**Crystals that contain copper: density of states near the Fermi level, degree of spin polarisation near the Fermi level and net spin moment per atom**

For 18 crystals that contain copper, the density of states near the Fermi level, degree of spin polarisation near the Fermi level and net spin moment per atom were calculated with r2SCAN in VASP 6.6.1 and collected in the table below. The crystal structures had been relaxed beforehand with PBEsol. The mean atomic mass came from the formula alone and needed no calculation.

```
crystal,DOS within 0.2 eV of the Fermi level (states/eV per atom),mean atomic mass (u),degree of spin polarisation (%),net moment per atom (μB)
Mn2Cu2BiAs (P4mm),0.400,86.8,27,1.45
CoCu5Pt (Cm),0.414,81.7,29,0.27
LaCoCuGe2 (I-4m2),0.396,81.3,21,0.34
Mn2NiCuSb2 (R3m),0.189,79.3,68,1.50
CoCu4Ag (R-3m),0.338,70.2,16,0.33
CoCu2 (CdI2 type),0.546,62.0,50,0.58
Ba2CuWO6 (Fm-3m),0.209,61.8,100,0.10
CoNi2Cu2 (R3m),0.803,60.7,61,0.58
CsCuCl3 (P6_3/mmc),0.639,60.6,100,0.20
Co2Cu (CdI2 type),0.532,60.5,50,1.17
Co4Ni3Cu (P-4m2),1.009,59.4,72,1.14
Ce2CuO4 (I4/mmm),0.505,58.3,86,0.20
CrFeNiCu (P4mm),0.814,57.5,10,1.01
AlNi6Cu (P4/mmm),0.765,55.3,53,0.34
Sr2CuWO6 (Fm-3m),0.192,51.9,100,0.10
RbCrCuN2 (P-4m2),0.297,45.8,100,0.40
Li2CoCuO4 (I-4m2),0.350,25.0,11,0.30
SrTiCuH6 (F-43m),0.774,22.8,96,0.11
```

The mean atomic mass of a crystal here gave no useful indication of its density of states near the Fermi level. For Co2Cu the mean atomic mass came to 60.5 u and for Co4Ni3Cu to 59.4 u, almost the same, yet the density of states near the Fermi level was 0.532 states/eV per atom for Co2Cu and 1.009 states/eV per atom for Co4Ni3Cu.